### Crystals with the zinc-blende structure that contain selenium, with longitudinal speed of sound, lattice parameter a, transverse speed of sound and Young's modulus

The table lists longitudinal speed of sound, lattice parameter a, transverse speed of sound and Young's modulus for 7 crystals with the zinc-blende structure that contain selenium. All values were calculated with PBEsol in VASP 6.6.1.

| crystal | longitudinal speed of sound (km/s) | a (Å) | transverse speed of sound (km/s) | Young's modulus (GPa) |
|---|---|---|---|---|
| HgSe | 3.0 | 6.15 | 1.331 | 39 |
| NiSe | 4.3 | 5.25 | 1.327 | 32 |
| MnSe | 3.5 | 5.82 | 1.621 | 32 |
| BeSe | 5.9 | 5.13 | 3.524 | 131 |
| CdSe | 3.6 | 6.09 | 1.651 | 42 |
| MgSe | 4.6 | 5.94 | 2.145 | 41 |
| ZnSe | 4.4 | 5.64 | 2.331 | 76 |

Where the Young's modulus is higher, the transverse speed of sound is usually higher as well. Compare HgSe (Young's modulus 39 GPa, transverse speed of sound 1.331 km/s) with MnSe (Young's modulus 32 GPa, transverse speed of sound 1.621 km/s). HgSe has the higher Young's modulus, yet the lower transverse speed of sound. Down one group of the periodic table, with all else fixed, the Young's modulus decreases steadily: ZnSe 76 GPa, CdSe 42 GPa, HgSe 39 GPa.